### The bulk modulus and elastic constant C13 of crystals of space group P4mm

For 9 crystals of space group P4mm, the bulk modulus and elastic constant C13 were calculated with MACE-MPA-0 using MACE and are given below.

\begin{tabular}{lrr}
\hline
crystal & bulk modulus (GPa) & C13 (GPa) \\
\hline
SmYAu2Bi4 & 55 & 49 \\
FeCoNi2 & 182 & 150 \\
FeNi3Ir3Ge & 229 & 193 \\
TaCo3Ru3Mo & 250 & 200 \\
MnFeNi9Pt & 202 & 159 \\
CuBiO2 & 49 & 23 \\
AlNi2Sb & 95 & 68 \\
ZrFeBC & 194 & 115 \\
MnAlCdCu & 99 & 89 \\
\hline
\end{tabular}

With 250 GPa, TaCo3Ru3Mo shows the highest bulk modulus. CuBiO2 shows the lowest, with 49 GPa. A higher bulk modulus mostly goes with a higher elastic constant C13.

Compared with FeCoNi2, ZrFeBC has a higher bulk modulus, 194 GPa against 182 GPa, and nevertheless a lower elastic constant C13, 115 GPa against 150 GPa. The mean bulk modulus is 202 GPa among the 4 crystals that contain iron and 110 GPa among the others.